Calculations with PBE in GPAW gave the density of states near the Fermi level and work function shown here for 8 films with (10-10) faces. Structures: relaxed with PBEsol prior to the calculations reported here.

| crystal | crystal structure | film | DOS within 0.2 eV of the Fermi level (states/eV per atom) | work function (eV) |
|---|---|---|---|---|
| Ta3W2N5(10-10) | – | 8 Å, W at the surface | 0.750 | 4.477 |
| LiC6(10-10) | P6/mmm | 14.9 Å | 0.255 | 5.469 |
| VP(10-10) | NiAs type | 5.4 Å | 0.956 | 4.820 |
| In3Ni2(10-10) | P-3m1 | 7.5 Å | 0.489 | 4.303 |
| Y(10-10) | hcp | 12.5 Å | 1.841 | 3.280 |
| Ti3Be2Ga(10-10) | P-3m1 | 14.6 Å | 0.983 | 3.510 |
| Al7Ga2Pt6(10-10) | – | 11 Å, Ga at the surface | 0.322 | 4.735 |
| Hf2TiC3(10-10) | P-3m1 | 8.3 Å | 0.542 | 3.611 |

Across the table, the density of states near the Fermi level ranges from 0.255 states/eV per atom for LiC6(10-10) to 1.841 states/eV per atom for Y(10-10). The table shows a tendency for the work function to be smaller in crystals whose density of states near the Fermi level is higher. Against the trend, VP(10-10), although its density of states near the Fermi level (0.956 states/eV per atom) is higher than that of In3Ni2(10-10) (0.489 states/eV per atom), has a work function of 4.820 eV, which is larger than the 4.303 eV of In3Ni2(10-10).